The following table contains the elastic constant C44, maximum zone-centre phonon frequency without LO shift and elastic constant C13 of 11 crystals that contain sulfur. None of the values are measured. They were obtained from calculations with r2SCAN in VASP.

```json
[
  {"crystal": "BeSO4 (I-4)", "C44 (GPa)": 38, "max. phonon at Γ, no LO shift (cm⁻¹)": 1107.0, "C13 (GPa)": 29},
  {"crystal": "Mg4TeS3 (P3m1)", "C44 (GPa)": 15, "max. phonon at Γ, no LO shift (cm⁻¹)": 393.8, "C13 (GPa)": 35},
  {"crystal": "Mg2SeS (P3m1)", "C44 (GPa)": 18, "max. phonon at Γ, no LO shift (cm⁻¹)": 335.7, "C13 (GPa)": 39},
  {"crystal": "NbS (NiAs type)", "C44 (GPa)": 177, "max. phonon at Γ, no LO shift (cm⁻¹)": 378.9, "C13 (GPa)": 140},
  {"crystal": "HgS (P6_3mc)", "C44 (GPa)": 12, "max. phonon at Γ, no LO shift (cm⁻¹)": 283.1, "C13 (GPa)": 43},
  {"crystal": "Cd4TeS3 (P3m1)", "C44 (GPa)": 13, "max. phonon at Γ, no LO shift (cm⁻¹)": 291.0, "C13 (GPa)": 39},
  {"crystal": "Cd6TeS5 (P31m)", "C44 (GPa)": 14, "max. phonon at Γ, no LO shift (cm⁻¹)": 288.8, "C13 (GPa)": 41},
  {"crystal": "CdHg2Te2S (P3m1)", "C44 (GPa)": 12, "max. phonon at Γ, no LO shift (cm⁻¹)": 258.2, "C13 (GPa)": 30},
  {"crystal": "Mg2HgSeS2 (P3m1)", "C44 (GPa)": 15, "max. phonon at Γ, no LO shift (cm⁻¹)": 341.9, "C13 (GPa)": 38},
  {"crystal": "AgSbS2 (R3m)", "C44 (GPa)": 2, "max. phonon at Γ, no LO shift (cm⁻¹)": 318.0, "C13 (GPa)": 50},
  {"crystal": "Hg4TeSe2S (P3m1)", "C44 (GPa)": 11, "max. phonon at Γ, no LO shift (cm⁻¹)": 240.9, "C13 (GPa)": 34}
]
```

As a rule, though not without exceptions, the crystals whose elastic constant C44 is higher are also those whose maximum zone-centre phonon frequency without LO shift is higher. Not every pair follows this rule. With 12 GPa against 2 GPa, HgS has a higher elastic constant C44 than AgSbS2, but its maximum zone-centre phonon frequency without LO shift is lower: 283.1 cm⁻¹ compared with 318.0 cm⁻¹. The values of maximum zone-centre phonon frequency without LO shift span the interval between Hg4TeSe2S, at 240.9 cm⁻¹, and BeSO4, at 1107.0 cm⁻¹.